# Calculated refractive index and effective hole mass of crystals that contain magnesium

For 6 crystals that contain magnesium, the table gives the refractive index and effective hole mass, all calculated in Quantum ESPRESSO at the PBE+D3(BJ) level.

| crystal | structure | long-wavelength refractive index | hole mass (mₑ) |
|---|---|---|---|
| Mg2ZnCl6 | C2/m | 1.77 | 1.49 |
| Na2MgF4 | I4/mmm | 1.37 | 3.48 |
| MgS | rock salt | 2.33 | 0.50 |
| MgI2 | CdI2 type | 2.09 | 0.68 |
| MgO | rock salt | 1.78 | 0.87 |
| MgZnCl4 | P2/m | 1.80 | 1.40 |

In most cases, the crystals with a larger effective hole mass show a lower refractive index. Compare MgZnCl4 with MgO. Although the effective hole mass of MgZnCl4 is larger (1.40 mₑ against 0.87 mₑ), its refractive index is higher, at 1.80 against 1.78. The effective hole mass ranges from 0.50 mₑ for MgS up to 3.48 mₑ for Na2MgF4.